**Calculated band gap, electron affinity and ionisation energy for films with (001) faces**

This entry records band gap, electron affinity and ionisation energy of 10 films with (001) faces. The values were calculated with PBE, using Quantum ESPRESSO. These calculations used structures relaxed previously with PBEsol.

\begin{tabular}{lrrrrr}
\hline
crystal & crystal structure & film & band gap (eV) & electron affinity (eV) & ionisation energy (eV) \\
\hline
LiCl(001) & rock salt & 10.2 Å & 5.916 & 1.2 & 7.1 \\
NaCl(001) & rock salt & 5.6 Å & 5.106 & 1.7 & 6.8 \\
ZrO2(001) & rutile & 6.5 Å & 3.989 & 2.5 & 6.5 \\
MgO(001) & rock salt & 12.6 Å & 3.706 & 1.5 & 5.2 \\
BaH2(001) & Pnma & 7.8 Å & 2.687 & 1.0 & 3.7 \\
HfGeO4(001) & P2/c & 9.9 Å & 2.638 & 3.1 & 5.7 \\
Ge(001) & diamond & 5.7 Å, H-capped & 1.833 & 3.3 & 5.1 \\
Si(001) & diamond & 10.9 Å, H-capped & 1.188 & 3.8 & 5.0 \\
PbS(001) & rock salt & 8.9 Å & 0.939 & 3.4 & 4.4 \\
LuN(001) & rock salt & 9.4 Å & 0.260 & 3.0 & 3.2 \\
\hline
\end{tabular}

Of the crystals listed, LiCl(001) had the highest ionisation energy, 7.1 eV, and LuN(001) the lowest ionisation energy, 3.2 eV. On the whole, a larger band gap went with a higher ionisation energy in this table. BaH2(001) and Ge(001) did not fit the tendency. BaH2(001) had the larger band gap, 2.687 eV against 1.833 eV, and still the lower ionisation energy, 3.7 eV against 5.1 eV. With a band gap of 2.687 eV, BaH2(001) was close to HfGeO4(001) at 2.638 eV. In ionisation energy, however, the two stood apart, at 3.7 eV and 5.7 eV.